Calculated volume per atom and band gap for crystals that contain sulfur

Using VASP, the volume per atom and band gap of the 9 crystals that contain sulfur collected in this table were computed with r2SCAN+D3(BJ).

| crystal | structure | volume per atom (Å³) | band gap (eV) |
|---|---|---|---|
| SiSnS4 | P3m1 | 20.52 | 1.2 |
| HgS | wurtzite | 25.77 | 0.0 |
| GaSb3Te2Se2S2 | Cm | 27.26 | 0.5 |
| Ga2SeS | Imm2 | 23.04 | 1.7 |
| ZrSnSe2S2 | Cm | 24.72 | 0.0 |
| Bi4Sb2Te3Se4S2 | P-1 | 29.65 | 0.9 |
| ReMoTe2S2 | Pmn2_1 | 21.53 | 0.0 |
| ZrSeS | R3m | 24.02 | 0.4 |
| Ti4Te3Se3S2 | P3m1 | 23.10 | 0.0 |

With 29.65 Å³, Bi4Sb2Te3Se4S2 shows the largest volume per atom in the table, while the smallest volume per atom, 20.52 Å³, belongs to SiSnS4. Within this set, the volume per atom does not follow the band gap in any obvious way.